# Crystals that contain aluminium, calculated formation energy, volume per atom and density

The table lists formation energy, volume per atom and density for 13 crystals that contain aluminium, calculated with SevenNet-0 in SevenNet.

```
crystal	structure	formation energy (eV/atom)	volume per atom (Å³)	density (g/cm³)
LiAlF4	P-43m	-3.22	12.450	2.443
Al3GaO6	Cm	-2.74	9.998	4.097
ScAlGa2O6	R-3	-2.54	10.198	5.005
La2AlBiO6	P4/mmm	-2.39	14.399	7.032
Sc4AlN5	C2/m	-1.77	10.891	4.221
Al2Ru	I4/mmm	-0.74	14.083	6.093
AlGaCoRu	P4mm	-0.51	12.838	8.301
Al2FeCo	Pmc2_1	-0.43	12.066	5.806
AlCo	NiAs type	-0.31	12.850	5.551
AlIn2Sb3	P3m1	-0.13	34.317	5.015
Zn3Al	P6_3/mmc	0.02	15.680	5.907
Al2Co2NiCu	P-4m2	0.07	14.278	5.700
Al3In	Cu3Au type	0.16	19.444	4.180
```

Crystals with a larger volume per atom mostly have a higher formation energy as well. La2AlBiO6 and Al2FeCo break the pattern. The volume per atom of La2AlBiO6 is larger (14.399 Å³ against 12.066 Å³), but its formation energy is lower (-2.39 eV/atom against -0.43 eV/atom). Volume per atom ranges from 9.998 Å³ for Al3GaO6 to 34.317 Å³ for AlIn2Sb3.